PBE calculations in SIESTA 5.4.2 supplied the density of states near the Fermi level, work function and net spin moment per atom of the 10 films with (110) faces that contain platinum in the following table. No relaxation was performed at this stage. The structures had already been relaxed with PBEsol.

| crystal | crystal structure | film | DOS within 0.2 eV of the Fermi level (states/eV per atom) | work function (eV) | net moment per atom (μB) |
|---|---|---|---|---|---|
| Fe2CoPt(110) | Pmmm | 8.5 Å | 0.8 | 4.7 | 1.96 |
| Fe2NiPt(110) | Pmmm | 6.3 Å | 0.8 | 4.9 | 1.71 |
| Fe2PdPt(110) | Pmmm | 8.7 Å | 0.9 | 4.8 | 1.69 |
| FeCo2Pt(110) | Pmmm | 8.4 Å | 0.9 | 4.8 | 1.67 |
| MnCoNiPt(110) | Pmm2 | 8.5 Å | 1.0 | 4.8 | 1.61 |
| CoPt(110) | P4/mmm | 7.5 Å | 1.5 | 4.9 | 1.17 |
| FePt2Mo(110) | P4/mmm | 3.8 Å | 0.8 | 4.5 | 0.89 |
| CoNiPdPt(110) | P4mm | 5.6 Å | 1.5 | 4.8 | 0.89 |
| AlCo2Pt(110) | Pmmm | 4.3 Å | 1.3 | 4.7 | 0.84 |
| Ni6PdPt(110) | – | 8 Å, Pt at the surface | 1.7 | 5.2 | 0.62 |

The density of states near the Fermi level and the net spin moment per atom broadly run against each other: crystals whose density of states near the Fermi level is higher mostly have a smaller net spin moment per atom. An exception is Fe2PdPt(110): its density of states near the Fermi level is higher than that of FePt2Mo(110) (0.9 states/eV per atom against 0.8 states/eV per atom), yet its net spin moment per atom is larger (1.69 μB against 0.89 μB). A mean net spin moment per atom of 1.58 μB is found for the 5 crystals that contain iron, and of 1.03 μB for the rest. The net spin moment per atom ranges from 0.62 μB for Ni6PdPt(110) to 1.96 μB for Fe2CoPt(110).